**Sheets that contain selenium: calculated mean nearest-neighbour distance, work function and maximum atomic spin moment**

Each of the 6 sheets that contain selenium in the table was calculated with rVV10 in the unnamed plane-wave code, and the columns give the resulting mean nearest-neighbour distance, work function and maximum atomic spin moment.

```
crystal                     form  mean nearest-neighbour distance (Å)  work function (eV)  max. spin moment of an atom (μB)
CrSe2       parallel, Se over Cr                                 2.51                5.71                               2.4
ZrHfV2Se8               2 layers                                 2.59                5.61                               1.2
Nb3ReSe8                2 layers                                 2.60                5.46                               0.4
VCr2Te4Se2              2 layers                                 2.60                5.19                               2.5
VCrP2Se8            single layer                                 2.31                5.16                               2.7
MnPSe3                  2 layers                                 2.34                5.03                               4.2
```

Where the maximum atomic spin moment is larger, the work function is usually smaller. Against this tendency, CrSe2 combines a larger maximum atomic spin moment than Nb3ReSe8 (2.4 μB against 0.4 μB) with a work function that is larger (5.71 eV against 5.46 eV). Of all entries, MnPSe3 has the largest maximum atomic spin moment, 4.2 μB, and Nb3ReSe8 the smallest, 0.4 μB.